### Crystals of three elements: degree of spin polarisation near the Fermi level and density of states near the Fermi level

The table lists 12 crystals of three elements together with their degree of spin polarisation near the Fermi level and density of states near the Fermi level, calculated with r2SCAN in GPAW. The column of mean atomic masses does not derive from the calculations. It follows from the composition given by the formula.

```
crystal  structure  mean atomic mass (u)  degree of spin polarisation (%)  DOS within 0.2 eV of the Fermi level (states/eV per atom)
Co3PbC       Pm-3m                  79.2                                4                                                      0.471
MnGaCo2    Heusler                  60.6                               14                                                      0.666
MnNi2Sb    Heusler                  73.5                               14                                                      0.496
BaCuO2        Pmma                  58.2                               21                                                      0.283
AlCoCu        Pmmm                  49.8                               42                                                      0.484
AlFe6Si       R-3m                  48.8                               54                                                      0.838
NiBiO3        Imma                  63.1                               84                                                      0.173
NiBiO3         R3m                  63.1                               99                                                      0.123
TiVO4        I-4m2                  27.1                              100                                                      0.525
NaMoF6       Fm-3m                  29.1                              100                                                      0.975
ScNiO3        R-3c                  30.3                              100                                                      0.116
LaTiO3        P3m1                  47.0                              100                                                      0.410
```

The degree of spin polarisation near the Fermi level hardly distinguishes NiBiO3 (R3m) from NaMoF6 (99 % against 100 %). The mean atomic mass, however, is 63.1 u for NiBiO3 (R3m) and 29.1 u for NaMoF6. A higher degree of spin polarisation near the Fermi level goes, as a rule, with a lower mean atomic mass. Of NiBiO3 (R3m) and AlCoCu, it is NiBiO3 (R3m) that has the higher degree of spin polarisation near the Fermi level (99 %, against 42 % for AlCoCu). Its mean atomic mass, however, is higher: 63.1 u against 49.8 u. A further exception is NiBiO3 (Imma), whose degree of spin polarisation near the Fermi level of 84 % is higher than the 21 % of BaCuO2, while its mean atomic mass of 63.1 u is higher than that of BaCuO2 (58.2 u).